**Computed Fermi velocity and density of states near the Fermi level for crystals of two elements**

Using SCAN in VASP, we calculated the Fermi velocity and density of states near the Fermi level of 9 crystals of two elements, and the results are listed below. Before these calculations, the crystal structures were relaxed with PBEsol. The mean atomic mass is not a calculated result. It follows directly from the formula.

```
crystal  structure  mean Fermi velocity (×10⁵ m/s)  DOS within 0.2 eV of the Fermi level (states/eV per atom)  mean atomic mass (u)
FeSe     NiAs type                            3.73                                                       0.81                    67
NbC        WC type                            3.87                                                       0.76                    52
Ti2N          R-3m                            3.24                                                       0.75                    37
ScTe     NiAs type                            3.81                                                       0.68                    86
BiTe3          R3m                            7.91                                                       0.63                   148
ZnCo       WC type                            4.33                                                       0.63                    62
InAs     rock salt                            8.45                                                       0.53                    95
W2Mo     CdI2 type                            8.49                                                       0.45                   155
AlIn          R-3m                           14.27                                                       0.42                    71
```

On the whole, density of states near the Fermi level and Fermi velocity pull in opposite directions here: where the density of states near the Fermi level is higher, the Fermi velocity is usually lower. Counterexample: FeSe, density of states near the Fermi level 0.81 states/eV per atom, Fermi velocity 3.73 ×10⁵ m/s, against Ti2N, density of states near the Fermi level 0.75 states/eV per atom, Fermi velocity 3.24 ×10⁵ m/s. The density of states near the Fermi level is higher for FeSe, the Fermi velocity higher. For Fermi velocity, the extremes are AlIn (14.27 ×10⁵ m/s), with the highest value, and Ti2N (3.24 ×10⁵ m/s), with the lowest value.